### Crystals of space group Cm: Debye temperature and maximum zone-centre phonon frequency without LO shift

For 13 crystals of space group Cm, the Debye temperature and maximum zone-centre phonon frequency without LO shift below were calculated with GFN1-xTB using tblite.

```
crystal      elastic Debye temperature (K)  max. phonon at Γ, no LO shift (cm⁻¹)
Al4AsP3                             434.74                                 395.3
Si7Ge4Sn3                           327.96                                 467.2
AlGa6As5P2                          299.85                                 385.2
In6SbAsP4                           214.71                                 339.1
Si3SnC4                             739.72                                 806.1
AlB5As2P4                           701.45                                 725.0
Al2Ga3InP6                          379.97                                 396.3
Ga4SbAs2P                           278.49                                 301.5
Al7InAs3P5                          369.22                                 412.0
AlGa6Sb2As5                         261.09                                 334.0
Al6GaAs6N                           328.18                                 495.0
In6SbAs3P2                          188.95                                 336.3
Al3Ga5As4P4                         335.47                                 397.6
```

A higher maximum zone-centre phonon frequency without LO shift tends to go with a higher Debye temperature. Si7Ge4Sn3 and Al4AsP3 run against the tendency. Si7Ge4Sn3 has the higher maximum zone-centre phonon frequency without LO shift, 467.2 cm⁻¹ against 395.3 cm⁻¹, yet the lower Debye temperature, 327.96 K against 434.74 K. The maximum zone-centre phonon frequency without LO shift is highest for Si3SnC4 and lowest for Ga4SbAs2P, at 806.1 cm⁻¹ and 301.5 cm⁻¹.